**Minimum optical phonon frequency and mean nearest-neighbour distance for a set of crystals that contain titanium**

This section reports the minimum optical phonon frequency and mean nearest-neighbour distance of 9 crystals that contain titanium. The values were computed at the MACE-MPA-0 level using MACE 0.3.16. The mean atomic mass is not a calculated result. It follows directly from the chemical formula.

| crystal | structure | min. optical phonon at Γ (cm⁻¹) | mean nearest-neighbour distance (Å) | mean atomic mass (u) |
|---|---|---|---|---|
| TiAlRh2 | P4/mmm | 103 | 2.6421 | 70.17 |
| TiNbNi2Si4 | P2/m | 106 | 2.4123 | 46.31 |
| TiTa2Nb2N5 | C2/m | 74 | 2.1485 | 66.56 |
| Ti5NbC3N3 | P3m1 | 103 | 2.1438 | 34.19 |
| CaTi3O6 | P4/mmm | -192 | 2.0948 | 27.97 |
| TiAg2HgO4 | P-3m1 | 15 | 2.0913 | 66.02 |
| Mg2TiGeO6 | P4/mmm | -227 | 2.0256 | 26.51 |
| Ti2NbVO8 | C222 | -63 | 1.9742 | 30.63 |
| Ti3VO8 | P2/m | -102 | 1.9585 | 26.88 |

The minimum optical phonon frequency ranges from -227 cm⁻¹ for Mg2TiGeO6 to 106 cm⁻¹ for TiNbNi2Si4. In general, the mean atomic mass rises with the minimum optical phonon frequency, though not in every case. The tendency does not hold for TiNbNi2Si4 and TiTa2Nb2N5: TiNbNi2Si4 has the higher minimum optical phonon frequency, 106 cm⁻¹ against 74 cm⁻¹, but a lower mean atomic mass, 46.31 u against 66.56 u. The mean minimum optical phonon frequency is -114 cm⁻¹ for the 5 crystals that contain oxygen. It is 96 cm⁻¹ for all other crystals in the table. In this table, an imaginary frequency is written as a negative one. Any negative entry therefore signals an instability of the structure in this form. The calculations leave open whether all of these crystals can be made. Some exist only on paper.